Computed distance to the site's neighbours and change in volume per atom for indium-doped crystals

The table below lists the distance to the site's neighbours and change in volume per atom of 8 indium-doped crystals, calculated with SevenNet-l3i5 in SevenNet 0.13.0.

| crystal | crystal structure | defect | mean distance to neighbours (Å) | change in volume (%) |
|---|---|---|---|---|
| NbSnS2 | P6_3/mmc | In-doped, cell of 32 atoms | 2.8296 | -0.239 |
| MnHgTe2 | P-4m2 | In-doped, cell of 32 atoms | 2.8673 | -0.035 |
| Si6GeC | P3m1 | In-doped, cell of 32 atoms | 2.5171 | 0.653 |
| WSiGe | C2/m | In-doped, cell of 36 atoms | 2.7737 | 1.493 |
| Ga3Sb2As | Imm2 | In-doped, cell of 30 atoms | 2.7605 | 1.556 |
| Al3GaAs3P | R3m | In-doped, cell of 32 atoms | 2.5803 | 1.738 |
| ScTiN2 | Pmmn | In-doped, cell of 32 atoms | 2.2482 | 1.816 |
| MgZn3O4 | P-4m2 | In-doped, cell of 32 atoms | 2.1047 | 2.293 |

The distance to the site's neighbours ranges from 2.1047 Å for In-doped MgZn3O4 to 2.8673 Å for In-doped MnHgTe2. Crystals with a larger distance to the site's neighbours tend to have a smaller change in volume per atom, although the relation is not strict. Compared with In-doped Si6GeC, In-doped Ga3Sb2As has the larger distance to the site's neighbours (2.7605 Å against 2.5171 Å) and nevertheless the larger change in volume per atom (1.556 % against 0.653 %), contrary to the tendency.